Table of elastic constant C13 and density for crystals that contain platinum

The workflow computed elastic constant C13 and density for 7 crystals that contain platinum. It used optB88-vdW as the method and CP2K 2026.2 as the program. The results are collected in the following table. The mean atomic mass is fixed by the composition. The calculations play no part in it.

<table>
<tr><th>crystal</th><th>mean atomic mass (u)</th><th>C13 (GPa)</th><th>density (g/cm³)</th></tr>
<tr><td>K2PtH4 (I4/mmm)</td><td>40</td><td>13</td><td>3.68</td></tr>
<tr><td>Pt4Se5S3 (P3m1)</td><td>106</td><td>29</td><td>8.46</td></tr>
<tr><td>PtS2 (CdI2 type)</td><td>86</td><td>29</td><td>7.63</td></tr>
<tr><td>Rb2PtH4 (I4/mmm)</td><td>53</td><td>12</td><td>4.26</td></tr>
<tr><td>Pt2NCl (P-4m2)</td><td>110</td><td>110</td><td>11.51</td></tr>
<tr><td>Pt2BrN (P-4m2)</td><td>121</td><td>99</td><td>11.67</td></tr>
<tr><td>PtSnS4 (P-3m1)</td><td>74</td><td>22</td><td>5.76</td></tr>
</table>

For Pt2NCl, the elastic constant C13 is 110 GPa. No other crystal in the table reaches this value. At the other end, Rb2PtH4 has the lowest elastic constant C13, 12 GPa. The elastic constant C13 and the mean atomic mass mostly rise together. Where the elastic constant C13 is higher, the mean atomic mass is usually higher too. The tendency does not hold for every pair. For K2PtH4, the elastic constant C13 is higher than for Rb2PtH4 (13 GPa and 12 GPa), but the mean atomic mass is lower (40 u and 53 u).